## Density of states near the Fermi level and work function of films that contain tungsten

Below are density of states near the Fermi level and work function for 8 films that contain tungsten. The values come from revPBE calculations run in SIESTA. All crystals were relaxed with PBE first.

\begin{tabular}{lrrrr}
\hline
crystal & crystal structure & film & DOS within 0.2 eV of the Fermi level (states/eV per atom) & work function (eV) \\
\hline
WO2(100) & rutile & 10.0 Å & 0.34 & 5.6 \\
WSiGe(010) & Pmmn & 16.1 Å & 0.55 & 4.3 \\
WN(11-20) & WC type & 7.2 Å & 0.61 & 4.2 \\
Zr3PtRuW2Si2(010) & – & 12 Å, Pt at the surface & 0.71 & 3.6 \\
Cu5W(10-10) & P6\_322 & 7.8 Å & 0.84 & 3.8 \\
Zr3TiRuW2Si2(010) & – & 12 Å, Ti at the surface & 0.88 & 2.9 \\
W4Mo(010) & Fmmm & 4.5 Å & 1.01 & 4.2 \\
TiW4(0001) & R-3m & 4.6 Å & 1.31 & 3.2 \\
\hline
\end{tabular}

TiW4(0001) has the highest density of states near the Fermi level in the table, 1.31 states/eV per atom. WO2(100) has the lowest, 0.34 states/eV per atom. Mostly, the density of states near the Fermi level is lower in crystals whose work function is larger. W4Mo(010) and Zr3PtRuW2Si2(010) go against this. W4Mo(010) has the larger work function (4.2 eV against 3.6 eV), yet its density of states near the Fermi level is higher: 1.01 states/eV per atom against 0.71 states/eV per atom.